This memo covers 12 films that contain vanadium. Their density of states near the Fermi level, surface energy and mean nearest-neighbour distance come from PBEsol calculations run in VASP and are given in the table that follows.

| crystal | crystal structure | film | DOS within 0.2 eV of the Fermi level (states/eV per atom) | surface energy (J/m²) | mean nearest-neighbour distance (Å) |
|---|---|---|---|---|---|
| VSb2(101) | I4/mcm | 10.5 Å | 0.773 | 0.88 | 2.648 |
| VPt3(111) | Cu3Au type | 4.5 Å | 0.994 | 1.90 | 2.524 |
| VWSi4(110) | C2/m | 5.9 Å | 0.645 | 2.53 | 2.487 |
| VFe(110) | CsCl type | 4.0 Å | 0.927 | 2.60 | 2.303 |
| Ti5VC6(010) | C2/m | 13.6 Å | 0.310 | 3.82 | 2.075 |
| ZrVWC2(11-20) | R3m | 4.6 Å | 0.546 | 3.05 | 2.032 |
| TaVN2(100) | Imm2 | 4.3 Å | 1.008 | 3.45 | 2.013 |
| NbVN2(11-20) | P-6m2 | 8.6 Å | 0.569 | 2.79 | 2.010 |
| VWCN(11-20) | R3m | 4.5 Å | 0.558 | 2.68 | 1.994 |
| NbVO4(100) | I-4m2 | 7.7 Å | 0.532 | 0.77 | 1.899 |
| VSiC2(11-20) | R3m | 7.7 Å | 0.402 | 2.32 | 1.854 |
| TiVO4(100) | P-42_1m | 4.6 Å | 0.378 | 0.83 | 1.795 |

No clear trend links mean nearest-neighbour distance to surface energy in this set of crystals.